Films that contain zirconium: ionisation energy, electron affinity and minimum direct gap

The table below gives the ionisation energy, electron affinity and minimum direct gap of 6 films that contain zirconium. All values were obtained from r2SCAN+rVV10 calculations carried out in VASP. Structural relaxation had been performed separately, using r2SCAN, before the properties were calculated.

```
crystal            crystal structure    film  ionisation energy (eV)  electron affinity (eV)  minimum direct gap (eV)
CaZrNi2Sb2(11-20)                R3m   8.7 Å                    3.85                    3.60                     0.29
Zr2HfS6(11-20)                 P-3m1   9.4 Å                    5.42                    4.91                     0.80
ZrS2(100)                     Pca2_1  12.8 Å                    4.46                    2.99                     1.61
ZrGeO4(010)                   P2_1/c   9.3 Å                    7.93                    4.45                     3.48
ZrO2(100)                   P4_2/nmc   7.2 Å                    6.18                    2.22                     4.00
ZrSiO4(110)                 I4_1/amd   9.4 Å                    8.15                    3.44                     4.84
```

A higher ionisation energy is, on the whole, accompanied by a larger minimum direct gap. This tendency is not without exceptions. Zr2HfS6(11-20) has a higher ionisation energy than ZrS2(100) (5.42 eV against 4.46 eV), yet its minimum direct gap is smaller (0.80 eV against 1.61 eV). ZrSiO4(110) shows the largest minimum direct gap (4.84 eV) and CaZrNi2Sb2(11-20) the smallest (0.29 eV).